### Mean nearest-neighbour distance, minimum direct gap and surface energy for films that contain titanium

For 9 films that contain titanium, unnamed-code calculations at the r2SCAN level give the mean nearest-neighbour distance, minimum direct gap and surface energy shown below.

| crystal | crystal structure | film | mean nearest-neighbour distance (Å) | minimum direct gap (eV) | surface energy (J/m²) |
|---|---|---|---|---|---|
| LiLaTiO4(100) | P4/nmm | 3.8 Å | 1.98 | 4.02 | 0.8 |
| Li2TiF6(001) | P4_2/mnm | 4.5 Å | 1.88 | 5.36 | 0.3 |
| ThTi2O6(010) | C2/m | 7.6 Å | 1.89 | 3.56 | 1.0 |
| K2TiF6(10-10) | P-3m1 | 4.9 Å | 2.06 | 5.43 | 0.3 |
| TiWO5(100) | Pmn2_1 | 5.7 Å | 1.78 | 2.65 | 0.7 |
| TiO2(100) | P4_2/mnm | 9.2 Å | 1.84 | 2.83 | 0.9 |
| Ti2GeSnO8(010) | Immm | 9.8 Å | 1.90 | 1.50 | 1.2 |
| TiGeO4(010) | Cmmm | 9.6 Å | 1.88 | 1.19 | 1.3 |
| TiZnO3(010) | Pna2_1 | 10.2 Å | 1.88 | 3.07 | 1.3 |

Crystals with a higher surface energy mostly have a smaller minimum direct gap. Compare ThTi2O6(010) with TiWO5(100). With 1.0 J/m², ThTi2O6(010) has the higher surface energy (against 0.7 J/m²), yet its minimum direct gap of 3.56 eV is larger than the 2.65 eV of TiWO5(100). Minimum direct gap ranges from 1.19 eV for TiGeO4(010) to 5.43 eV for K2TiF6(10-10).